Below are 11 crystals of three elements. Their Fermi velocity and density of states near the Fermi level come from RPBE calculations run in GPAW 26.7.0. These values rest on structures relaxed earlier with PBE. The mean atomic mass is not a calculated result. It follows directly from the formula.

| crystal | mean atomic mass (u) | mean Fermi velocity (×10⁵ m/s) | DOS within 0.2 eV of the Fermi level (states/eV per atom) |
|---|---|---|---|
| TaNbN2 (P-6m2) | 75.5 | 4.270 | 0.19 |
| TaNbC2 (R-3m) | 74.5 | 7.298 | 0.35 |
| YCoC2 (Amm2) | 43.0 | 2.304 | 0.40 |
| TaMoN2 (P-3m1) | 76.2 | 5.987 | 0.41 |
| In2SbAs (P-4m2) | 106.6 | 9.687 | 0.42 |
| CrCo2Si (Heusler) | 49.5 | 2.021 | 0.54 |
| AuSbTe2 (R3m) | 143.5 | 7.889 | 0.60 |
| HfMoC (P3m1) | 95.5 | 2.076 | 0.63 |
| InCo2Cu (P3m1) | 74.1 | 2.940 | 0.81 |
| Co2RuSi (Heusler) | 61.8 | 2.871 | 1.02 |
| NbAgRu2 (Heusler) | 100.7 | 3.125 | 1.30 |

In most cases a crystal whose mean atomic mass is higher than another's also has a Fermi velocity that is higher. Compare HfMoC and TaNbC2: the mean atomic mass is 95.5 u for HfMoC and 74.5 u for TaNbC2, while the Fermi velocity is 2.076 ×10⁵ m/s and 7.298 ×10⁵ m/s. So here the higher mean atomic mass goes with the lower Fermi velocity.

The mean Fermi velocity is 2.534 ×10⁵ m/s for the 4 crystals that contain cobalt and 5.762 ×10⁵ m/s for those that do not. No crystal here has a Fermi velocity above that of In2SbAs, which is 9.687 ×10⁵ m/s, and none has one below that of CrCo2Si, which is 2.021 ×10⁵ m/s.